The table lists mean nearest-neighbour distance and surface energy for 8 films with (100) faces. All values were calculated with SevenNet-0 in SevenNet.

| crystal | crystal structure | film | mean nearest-neighbour distance (Å) | surface energy (J/m²) |
|---|---|---|---|---|
| PdSe2(100) | Pa-3 | 12.6 Å | 2.5020 | 0.0 |
| Ga2BSb2As(100) | Imm2 | 4.0 Å | 2.2292 | 0.3 |
| AlIn2Sb3(100) | I-4m2 | 4.5 Å | 2.7412 | 0.3 |
| In4CuAg(100) | I422 | 6.8 Å | 2.7699 | 0.4 |
| Al8Co3(100) | C2/m | 8.1 Å | 2.4215 | 0.7 |
| MoO2(100) | P4_2/mnm | 9.3 Å | 1.9670 | 1.2 |
| MnCoAs2(100) | Pmn2_1 | 5.2 Å | 2.2975 | 1.2 |
| W2MoSi6(100) | Fmmm | 4.5 Å | 2.5296 | 1.4 |

W2MoSi6(100) has the highest surface energy in the table, 1.4 J/m². PdSe2(100) has the lowest surface energy, 0.0 J/m². No clear link between mean nearest-neighbour distance and surface energy appears here. In mean nearest-neighbour distance, PdSe2(100) and W2MoSi6(100) are close, at 2.5020 Å and 2.5296 Å. In surface energy they are far apart, at 0.0 J/m² and 1.4 J/m².